We take 10 crystals that contain nickel and compare their density of states near the Fermi level and net spin moment per atom, calculated with LDA using SIESTA. Before these calculations, the structures had been relaxed with PBE. No calculation is needed for the mean atomic mass, since the formula fixes it.

| crystal | DOS within 0.2 eV of the Fermi level (states/eV per atom) | mean atomic mass (u) | net moment per atom (μB) |
|---|---|---|---|
| Fe3Ni2 (R-3m) | 1.28 | 56.98 | 1.9 |
| FeNi3 (C2/m) | 1.25 | 57.98 | 1.1 |
| Ni2AgAu (C2/m) | 1.22 | 105.56 | 0.2 |
| Fe3Ni5 (Pmm2) | 1.04 | 57.62 | 1.4 |
| MnCoNi2B2 (Fmm2) | 0.89 | 42.15 | 0.4 |
| CdNiAg3Se4 (P-43m) | 0.78 | 90.07 | 0.1 |
| Co2NiCu4Pt (P4mm) | 0.77 | 78.23 | 0.5 |
| CoNi2PtB2 (Fmm2) | 0.68 | 65.50 | 0.1 |
| Al5CoNi3Ru (Amm2) | 0.57 | 47.10 | 0.0 |
| NiPt2RuSi4 (Pm) | 0.39 | 82.78 | 0.0 |

Sort by net spin moment per atom and the density of states near the Fermi level mostly climbs along, though a few crystals step out of line. Take Co2NiCu4Pt and Ni2AgAu: the net spin moment per atom is larger for Co2NiCu4Pt (0.5 μB against 0.2 μB), but the density of states near the Fermi level is lower (0.77 states/eV per atom against 1.22 states/eV per atom).